Change in volume per atom and maximum atomic spin moment for a set of point defects in crystals that contain oxygen

Listed below are the change in volume per atom and maximum atomic spin moment of 7 point defects in crystals that contain oxygen. All values were obtained from calculations with rSCAN in VASP.

| crystal | crystal structure | defect | change in volume (%) | max. spin moment of an atom (μB) |
|---|---|---|---|---|
| ZrTiPb2O6 | I4mm | 16.7% N | 1.96 | 0.557 |
| LiVO3 | R-3 | 25% Pb | 14.11 | 0.706 |
| Na2IrO3 | C2/m | 25% Bi | 4.13 | 0.730 |
| HfGeO4 | P6_3mc | Bi-doped, cell of 36 atoms | 3.57 | 0.229 |
| K2TaSbO6 | P4/mmm | 16.7% N | 2.31 | 0.599 |
| Sr2CaO3 | P-3m1 | 16.7% N, −2.4% biaxial strain in the (0001) plane | 1.94 | 0.685 |
| Mg3GaInO6 | R3m | P-doped, cell of 33 atoms | 4.63 | 0.338 |

The values of the change in volume per atom and of the maximum atomic spin moment show no evident relation to each other in this table. The smallest maximum atomic spin moment is obtained for Bi-doped HfGeO4, with 0.229 μB, and the largest for Na2IrO3 with 25% Bi, with 0.730 μB.